We begin with a table of 10 films that contain germanium. It shows the electron affinity, minimum direct gap and ionisation energy of each crystal, calculated in VASP with HSEsol. The geometry of each crystal was fixed in advance by a relaxation with PBEsol.

\begin{tabular}{lrrrrr}
\hline
crystal & crystal structure & film & electron affinity (eV) & minimum direct gap (eV) & ionisation energy (eV) \\
\hline
SiGeSn(100) & C2/m & 18.6 Å, H-capped & 3.88 & 1.17 & 4.7 \\
Ge4SnTe5(010) & Cm & 8.4 Å & 3.98 & 1.06 & 4.8 \\
GeTe(11-20) & R3m & 22.9 Å & 4.21 & 0.69 & 4.9 \\
SiGe(110) & zinc blende & 5.9 Å, H-capped & 3.01 & 2.15 & 5.2 \\
Ge3TeSeS(010) & Cm & 7.9 Å & 4.03 & 1.28 & 5.2 \\
Sc2GeTe2Se2(010) & Imm2 & 8.5 Å & 3.92 & 1.40 & 5.2 \\
Ge5Te2Se2S(010) & Cm & 4.0 Å & 3.54 & 1.94 & 5.5 \\
Ge4Br(111) & – & 13 Å, H-capped, Br at the surface & 5.06 & 0.85 & 5.9 \\
HfGeO4(001) & P2/c & 7.4 Å & 2.67 & 4.28 & 6.9 \\
MgGeO3(0001) & R-3 & 13.8 Å & 1.62 & 5.59 & 7.1 \\
\hline
\end{tabular}

In most cases, a crystal whose minimum direct gap is larger has an electron affinity that is smaller. The tendency does not hold for every pair. Compare Ge3TeSeS(010) and SiGeSn(100): Ge3TeSeS(010) has the larger minimum direct gap (1.28 eV against 1.17 eV), while its electron affinity is larger (4.03 eV against 3.88 eV). Of the crystals in the table, Ge4Br(111) has the largest electron affinity, 5.06 eV, and MgGeO3(0001) has the smallest, 1.62 eV.